Calculated volume per atom, degree of spin polarisation near the Fermi level and formation energy for crystals that contain iron

Using VASP and rev-vdW-DF2, the volume per atom, degree of spin polarisation near the Fermi level and formation energy were calculated for 8 crystals that contain iron, as listed in the table below. The column for the mean atomic mass is taken from the formula rather than from the calculations.

| crystal | structure | volume per atom (Å³) | degree of spin polarisation (%) | mean atomic mass (u) | formation energy (eV/atom) |
|---|---|---|---|---|---|
| FeI2 | CdI2 type | 30.396 | 96.89 | 103.2 | −0.363 |
| FeCl3 | P6_3/mcm | 20.980 | 99.93 | 40.5 | −0.824 |
| FePdAsCl | Pmm2 | 19.821 | 40.65 | 68.2 | −0.052 |
| Fe2AsCl | P4mm | 17.748 | 16.75 | 55.5 | −0.111 |
| MnFeAsCl | Pmm2 | 17.558 | 49.79 | 55.3 | −0.111 |
| Fe2PCl | P4mm | 16.743 | 23.65 | 44.5 | −0.139 |
| VFeBr2N2 | P-6m2 | 16.653 | 61.08 | 49.1 | −0.295 |
| FePC | R-3m | 12.189 | 28.53 | 32.9 | 0.376 |

The degree of spin polarisation near the Fermi level ranges from 16.75 % for Fe2AsCl up to 99.93 % for FeCl3. As a rule, the formation energy goes down as the degree of spin polarisation near the Fermi level goes up, though not in every case. It does not hold for FePdAsCl and Fe2PCl. Here the crystal with the higher degree of spin polarisation near the Fermi level, FePdAsCl (40.65 % against 23.65 %), is also the one whose formation energy is higher (−0.052 eV/atom against −0.139 eV/atom).